Here I collect 11 crystals that contain lithium and give their elastic constant C11, density, elastic constant C33 and shear modulus, each calculated with MACE-MPA-0 using MACE 0.3.16.

| crystal | C11 (GPa) | density (g/cm³) | C33 (GPa) | shear modulus (GPa) |
|---|---|---|---|---|
| Li4GaIn2Sb (R-3m) | 56.2 | 4.828 | 59.73 | 12 |
| LiAgO (R3m) | 86.6 | 5.786 | 98.63 | 19 |
| LiBiO3 (R3c) | 143.3 | 7.239 | 155.33 | 50 |
| LiTiSnSbO6 (R3) | 149.2 | 5.293 | 164.74 | 37 |
| Li6MgO4 (P6_3mc) | 117.3 | 2.089 | 172.70 | 31 |
| Li4TaV2BiO12 (R3) | 170.3 | 5.577 | 179.27 | 49 |
| LiAuIr2O6 (R3) | 248.9 | 10.284 | 182.21 | 45 |
| LiFe6SiGe3 (R3m) | 218.2 | 7.000 | 195.93 | 50 |
| Li2Mg2Pb2O5 (P-3m1) | 147.7 | 6.839 | 201.07 | 44 |
| Li5HfAs2N (P4/mmm) | 147.7 | 4.746 | 212.34 | 49 |
| Li2ScTaRh4 (R-3m) | 226.2 | 9.243 | 225.42 | 55 |

Crystals with a higher elastic constant C11 mostly have a higher elastic constant C33 as well. LiAuIr2O6 and Li5HfAs2N go against this: with 248.9 GPa against 147.7 GPa, LiAuIr2O6 has the higher elastic constant C11, while its elastic constant C33 (182.21 GPa) is lower than that of Li5HfAs2N (212.34 GPa). A further exception is Li4TaV2BiO12. Its elastic constant C11 is higher than that of Li2Mg2Pb2O5 (170.3 GPa against 147.7 GPa), yet its elastic constant C33 is lower (179.27 GPa against 201.07 GPa). I find the highest elastic constant C33 for Li2ScTaRh4, 225.42 GPa, and the lowest for Li4GaIn2Sb, 59.73 GPa.